**Calculated values for films that contain lithium: ionisation energy and band gap**

Here we turn to 10 films that contain lithium. Their ionisation energy and band gap, as listed in the table, come from calculations with HSE06 performed in VASP. Relaxation of the crystal structures had been carried out with PBEsol before the present calculations.

```
crystal          crystal structure                     film  ionisation energy (eV)  band gap (eV)
LiAgCl2(11-20)                 R3m                    8.0 Å                    7.57           4.36
LiAlO2(001)               P4_12_12                   14.1 Å                    7.51           5.54
LiTeH(110)                  Pmc2_1                    3.7 Å                    5.88           4.02
Li2Se(111)            antifluorite                   13.7 Å                    5.18           4.02
LiSbTe2(100)               P-42_1m                   14.6 Å                    5.13           0.84
Li2SnN2(11-20)               P-3m1                    4.9 Å                    4.91           1.49
RbLiSe(100)                 P4/nmm                    6.8 Å                    4.58           2.68
LiBeAs(100)                 P4/nmm                    7.5 Å                    4.47           1.94
Li3Mg4AgN4(101)                  –  12 Å, Ag at the surface                    3.66           1.00
Li3P(10-10)               P6_3/mmc                    3.6 Å                    3.48           1.48
```

Where the band gap is larger, the ionisation energy is usually higher too. The tendency is not without exceptions. Thus LiBeAs(100) has a larger band gap than LiSbTe2(100) (1.94 eV against 0.84 eV), yet its ionisation energy is lower: 4.47 eV compared with 5.13 eV.